## Band gaps calculated for crystals of space group P3_121

Using GPAW 26.7.0, we computed the band gaps of 11 crystals of space group P3_121 at the PBEsol level. The results are listed in the table. All calculations were performed on structures that had previously been relaxed with PBE. The mean atomic mass listed in the table is not a calculated quantity but follows directly from the chemical formula.

```
crystal  mean atomic mass (u)  band gap (eV)
GeO2                     34.9          3.156
BeF2                     15.7          8.091
SiO2                     20.0          5.615
FePO4                    25.1          1.176
AlPO4                    20.3          5.556
SnO2                     50.2          1.840
ZnS                      48.7          0.000
BeCl2                    26.6          6.221
TiO2                     26.6          3.176
BeH2                      3.7          7.079
BeBr2                    56.3          4.792
```

Of all entries, the band gap is largest for BeF2, at 8.091 eV, and smallest for ZnS, at 0.000 eV. In general, the band gap decreases as the mean atomic mass increases, so that a higher mean atomic mass mostly goes with a smaller band gap. Comparing BeBr2 and FePO4 shows a deviation from this behaviour, since BeBr2 combines a higher mean atomic mass (56.3 u against 25.1 u) with a band gap that is larger (4.792 eV against 1.176 eV). Along the series BeF2 8.091 eV, BeCl2 6.221 eV, BeBr2 4.792 eV, in which a single element is replaced by the next member down its group, the band gap decreases at every step.